## Mean nearest-neighbour distance and bulk modulus calculated for crystals that contain tin

The table gives the mean nearest-neighbour distance and bulk modulus calculated for 19 crystals that contain tin. The calculations were performed with MACE at the MACE-MPA-0 level.

```
crystal        structure  mean nearest-neighbour distance (Å)  bulk modulus (GPa)
Ba10Al10InSn        Pmm2                               3.1886                  30
ScGe4Sn3           Pm-3m                               2.8713                  59
GeSn3Pb4           P-43m                               2.8423                  28
HfRu2Sn          Heusler                               2.7743                 221
FeSn2             P4/mmm                               2.7532                  52
Nb6SnPb             Pm-3                               2.7374                 135
Co3Ag3Sn2           Pmm2                               2.6520                  87
CoAuSn2            P-3m1                               2.6340                  98
Fe3W3Sn2           P-6m2                               2.6020                 137
CoNi3Cu2Sn6        P-3m1                               2.5821                  94
Fe3Cu3Sn2          P-6m2                               2.5425                 108
Hf3Sn3O2           P-62m                               2.4458                 110
SnSO               P2_13                               2.3150                  88
Sr3Zr2SnO9        P4/mmm                               2.2450                 148
Sr2TiSnO6          Fm-3m                               2.1484                 153
SnO2              rutile                               2.0861                 174
ZrHfSn2O8             P2                               2.0578                 154
SiGeSn2O8           Cmm2                               1.8874                 200
ZrSi4GeSn2O16       Fmmm                               1.8698                 214
```

The highest bulk modulus in the table is found for HfRu2Sn (221 GPa), and the lowest for GeSn3Pb4 (28 GPa). On the whole, crystals with a higher bulk modulus are found to have a smaller mean nearest-neighbour distance. An exception is found for HfRu2Sn and SnSO. The bulk modulus of HfRu2Sn is higher (221 GPa against 88 GPa), yet its mean nearest-neighbour distance is larger (2.7743 Å against 2.3150 Å).